Table of density, volume per atom and elastic constant C12 for crystals that contain selenium

Using the unnamed code at the HISS level, the density, volume per atom and elastic constant C12 were obtained for 7 crystals that contain selenium. They are listed below. The mean atomic mass needs no calculation beyond the formula itself.

```
crystal             density (g/cm³)  volume per atom (Å³)  C12 (GPa)  mean atomic mass (u)
InAgSe2 (R-3m)                  7.0                 22.54         48                 95.16
Cd2SeO (P-4m2)                  6.3                 21.06         71                 79.95
Zn2SeO (P-4m2)                  5.7                 16.33         70                 56.43
MgAg2SiSe4 (I-42m)              4.8                 25.13         48                 73.00
MgCu2SiSe4 (I-42m)              4.7                 22.03         56                 61.92
LiGaSe2 (I-42d)                 4.2                 23.04         26                 58.65
Mg2AlAgSe4 (I-42m)              4.1                 25.37         47                 62.42
```

On the whole, the elastic constant C12 is lower where the volume per atom is larger. Compare Cd2SeO with Zn2SeO: the volume per atom is 21.06 Å³ and 16.33 Å³ respectively, so Cd2SeO has the larger volume per atom, yet its elastic constant C12 is higher (71 GPa against 70 GPa).